The table below lists the distance to the site's neighbours and change in volume per atom of 15 point defects in crystals that contain mercury, all calculated with SevenNet-l3i5+D3(BJ) in SevenNet 0.13.0.

```
crystal	crystal structure	defect	mean distance to neighbours (Å)	change in volume (%)
Ag2HgSiTe2Se2	C2	Li-doped, cell of 32 atoms	2.6242	-1.407
Zn3Hg3Te5S	P3m1	16.7% Cu	2.5831	-1.250
HgCdTe2	R3m	Ga-doped, cell of 28 atoms	2.6707	-1.086
KHgSb	P6_3/mmc	12.5% Se	2.9181	-0.937
HgSe	P3_221	S-doped, cell of 24 atoms	2.4495	-0.671
Cd3Hg3Te4Se2	P3m1	Ga-doped, cell of 36 atoms	2.5715	-0.646
HgO	Pnma	F-doped, cell of 32 atoms	2.2745	-0.376
MgHg3Te4	I-42m	Sb-doped, cell of 32 atoms	2.7482	-0.337
CdHgS2	P-4m2	Au-doped, cell of 32 atoms	2.5019	-0.331
Cu6Hg3As4S12	R3	P-doped, cell of 25 atoms	2.3228	0.093
Cu2HgSiSe4	I-4	Ga-doped, cell of 32 atoms	2.4272	0.520
HgS	zinc blende	3.7% Pb	2.7765	0.988
Zn4Hg4SeS7	P3m1	4.76% Bi	2.7893	1.260
MgCdHgTe3	P3m1	Na-doped, cell of 24 atoms	2.8929	1.385
HgCdSe2	P-4m2	25% Bi	2.8259	7.444
```

No clear connection between the change in volume per atom and the distance to the site's neighbours can be read from these values. The distance to the site's neighbours is largest for KHgSb with 12.5% Se, at 2.9181 Å, and smallest for F-doped HgO, at 2.2745 Å.